Longitudinal speed of sound and isotopically pure lattice thermal conductivity at 300 K of crystals with the half-Heusler structure

This file holds longitudinal speed of sound and isotopically pure lattice thermal conductivity at 300 K for 10 crystals with the half-Heusler structure. The values come from PET-OMat-S calculations run in UPET 0.3.1.

```
crystal  longitudinal speed of sound (km/s)  lattice thermal conductivity at 300 K, single isotopes (W/(m K))
YNiBi                                   4.2                                                                 7
LuPdSb                                  4.0                                                                 7
ScPtSb                                  4.4                                                                11
ScPdSb                                  4.9                                                                12
VRuSb                                   5.0                                                                13
HfPdGe                                  4.4                                                                15
ZrCoAs                                  5.7                                                                19
TiNiGe                                  6.2                                                                21
TiPdGe                                  5.4                                                                25
HfNiSi                                  5.6                                                                32
```

The longitudinal speed of sound is highest for TiNiGe and lowest for LuPdSb. The values are 6.2 km/s and 4.0 km/s. Sorting by longitudinal speed of sound roughly sorts by isotopically pure lattice thermal conductivity at 300 K too. Crystals with a higher longitudinal speed of sound mostly have a higher isotopically pure lattice thermal conductivity at 300 K. ZrCoAs is an exception. Its longitudinal speed of sound is higher than that of TiPdGe (5.7 km/s against 5.4 km/s). Yet its isotopically pure lattice thermal conductivity at 300 K is lower: 19 W/(m K) against 25 W/(m K). The 4 crystals that contain antimony have a mean longitudinal speed of sound of 4.6 km/s. The others have a mean of 5.2 km/s.